We calculate the ionisation energy and band gap of 15 films with (110) faces. We use r2SCAN and run the calculations in VASP. The table below shows the results. PBE provides the relaxed structures. The calculations here start from them.

```
crystal        crystal structure                     film  ionisation energy (eV)  band gap (eV)
SiO2(110)                  I-42d                    7.1 Å                    8.47           4.13
Si(110)                  diamond         17.4 Å, H-capped                    4.80           1.08
BaCl2(110)              fluorite                    7.7 Å                    6.26           5.31
PbSe(110)              rock salt                   11.0 Å                    4.61           0.34
Si5Te2S8(110)                  –  10 Å, Te at the surface                    6.04           1.88
CdS(110)             zinc blende                   18.7 Å                    6.26           1.74
In2BiAs(110)                   –  10 Å, As at the surface                    4.77           0.26
AlN(110)             zinc blende                    9.3 Å                    5.90           3.05
Ge2N2O(110)                    –    9 Å, N at the surface                    7.12           2.08
Mg4SnPb(110)                   –  10 Å, Sn at the surface                    3.72           0.33
BaS(110)               rock salt                    9.1 Å                    4.06           2.52
BN(110)              zinc blende                   16.7 Å                    6.95           3.12
MgHfN2(110)                I-42d                    8.6 Å                    4.07           1.64
TlAs(110)            zinc blende                    9.0 Å                    4.88           0.39
SiC(110)             zinc blende          9.3 Å, H-capped                    5.29           2.41
```

As a rule, a higher ionisation energy comes with a larger band gap. The rule is a tendency, not a law. An exception is TlAs(110) against BaS(110): TlAs(110) has the higher ionisation energy of the two (4.88 eV against 4.06 eV), yet its band gap of 0.39 eV is smaller than that of BaS(110) (2.52 eV). CdS(110) and SiC(110) give one more counterexample. Here CdS(110) has the higher ionisation energy: 6.26 eV versus 5.29 eV. But the band gap of CdS(110) is 1.74 eV, and that value is smaller than the 2.41 eV of SiC(110). The band gap ranges from 0.26 eV for In2BiAs(110) to 5.31 eV for BaCl2(110).